## Density and volume per atom for a set of crystals of space group P-6m2 that contain silicon

Calculations with PBE, carried out in VASP, yielded the density and volume per atom of the 18 crystals of space group P-6m2 that contain silicon shown in the table. Unlike the other columns, the mean atomic mass is derived directly from the formula rather than calculated.

```
crystal     density (g/cm³)  volume per atom (Å³)  mean atomic mass (u)
ZrTiSi2               4.511                 17.97                 48.82
NdAuIrSi3             9.738                 17.55                102.95
ZnAgSi                6.523                 17.08                 67.11
MgSi3                 2.723                 16.55                 27.14
HfWSi2               10.575                 16.43                104.62
NdFeCuSi3             6.421                 14.99                 57.98
Hf6AlSiC4            10.840                 14.99                 97.84
NdMn6SiGe5            7.608                 14.52                 66.55
YAlCo3Si              6.263                 14.17                 53.46
PdPtRu2Si2           11.150                 13.90                 93.30
ErCo4Si               8.743                 13.65                 71.85
Nb6AlSiC4             6.891                 13.26                 55.05
Ta6AlSiC4            12.485                 13.18                 99.07
InNi4Si               8.296                 12.60                 62.95
Ti6CrSiC4             4.722                 12.17                 34.61
Fe7Si4                6.393                 11.88                 45.75
Co4SiGe               8.374                 11.12                 56.07
V6AlSiC4              5.241                 10.79                 34.06
```

Crystals with a higher mean atomic mass tend to have a higher density as well. The tendency is not followed by ZnAgSi and Co4SiGe. Although the mean atomic mass of ZnAgSi is higher (67.11 u against 56.07 u), its density is lower than that of Co4SiGe (6.523 g/cm³ against 8.374 g/cm³). The lower density of ZnAgSi compared with Co4SiGe, despite its heavier atoms, is explained by the greater volume per atom, 17.08 Å³ against 11.12 Å³. The density increases at every step of the series V6AlSiC4 5.241 g/cm³, Nb6AlSiC4 6.891 g/cm³, Ta6AlSiC4 12.485 g/cm³, in which a single element moves down its group.